Formation energy and density of crystals that contain tungsten

Values for formation energy and density of 17 crystals that contain tungsten come from SevenNet-0 calculations run in SevenNet.

```
crystal             formation energy (eV/atom)  density (g/cm³)
TiWSi (P-62m)                           −0.581             9.42
WN (NiAs type)                          −0.263            15.94
W3Mo2 (I4/mmm)                          −0.010            15.29
CrWCN (R3m)                             −0.107            11.08
VWN2 (P-3m1)                            −0.720            11.48
Fe8ReW3 (P3m1)                          −0.155            13.62
TaW2MoN4 (P3m1)                         −0.467            13.78
TiW3 (Cmmm)                             −0.093            15.31
Ti4WN5 (Immm)                           −1.446             7.61
AlW3 (P2/m)                             −0.067            15.20
VWN2 (P-6m2)                            −0.673            11.41
CrW2MoN4 (P-3m1)                        −0.403            11.96
RuW (WC type)                           −0.008            15.65
ZrHfNb2W2 (Imm2)                        −0.067            11.67
HfNbW2Mo4 (P4/mmm)                      −0.148            12.64
AgW3 (Fm-3m)                             0.501            16.60
WMoN2 (Pmm2)                            −0.317            12.27
```

AgW3 has the highest formation energy (0.501 eV/atom), Ti4WN5 the lowest (−1.446 eV/atom). Where the density is higher, the formation energy is mostly higher as well. TaW2MoN4 and CrWCN go against this: TaW2MoN4 has the higher density (13.78 g/cm³ vs 11.08 g/cm³), yet its formation energy is lower (−0.467 eV/atom vs −0.107 eV/atom). WN is likewise an exception. Compared with ZrHfNb2W2, it has the higher density (15.94 g/cm³ against 11.67 g/cm³), while its formation energy (−0.263 eV/atom) is lower than that of ZrHfNb2W2 (−0.067 eV/atom). For the 3 entries that contain titanium, the formation energy averages −0.707 eV/atom. The remaining ones average −0.207 eV/atom.

Whether every crystal here can actually be made is not something these calculations tell you. Some are purely hypothetical.